Table of calculated surface energy and electron affinity: films with (100) faces

This memo collects calculated surface energy and electron affinity for 19 films with (100) faces. The calculations were run with PBEsol in VASP.

```
crystal          crystal structure    film  surface energy (J/m²)  electron affinity (eV)
SnO2(100)                 P4_2/mnm   7.2 Å                   1.29                   6.389
SiGeO4(100)                 Pmn2_1   8.3 Å                   2.30                   5.822
CoF2(100)                   rutile   4.6 Å                   0.64                   5.550
MnZnCl2F2(100)                Cmmm   6.8 Å                   0.20                   5.079
TaCrO4(100)                 Pmn2_1   6.1 Å                   1.19                   4.819
Ga2SeS(100)                 Pmn2_1   3.7 Å                   0.27                   4.662
ZnTl2GeSe4(100)              I-42m   4.0 Å                   0.25                   4.626
Al3SbAs2(100)                 Imm2  10.3 Å                   0.71                   4.574
MgZn2O3(100)                Cmc2_1   9.7 Å                   1.09                   4.538
Al5Sb3As2(100)               I-4m2   8.5 Å                   0.66                   4.272
HfTiO4(100)                  I-4m2   5.8 Å                   0.87                   4.108
Cd4HgTe4Se(100)               Imm2   9.1 Å                   0.24                   4.075
LaYV2O8(100)                 I-4m2   3.6 Å                   0.57                   3.571
NaAlSi(100)                 P4/nmm   8.2 Å                   0.70                   3.284
Zn3Te2Se(100)                 Imm2   4.2 Å                   0.29                   3.078
La4H3N3(100)                  P2/m  12.0 Å                   0.71                   2.584
CsSrBr3(100)                  Pnma  12.6 Å                   0.22                   2.545
SrZrO3(100)                   Pnma  11.6 Å                   1.25                   2.325
BaH2(100)                     Pnma  13.3 Å                   0.44                   2.047
```

The electron affinity ranges from 2.047 eV for BaH2(100) to 6.389 eV for SnO2(100). In this table, the electron affinity and the surface energy show no clear relation to each other. Although ZnTl2GeSe4(100) and MgZn2O3(100) share almost the same electron affinity (4.626 eV against 4.538 eV), the surface energy of ZnTl2GeSe4(100) is 0.25 J/m² and that of MgZn2O3(100) is 1.09 J/m².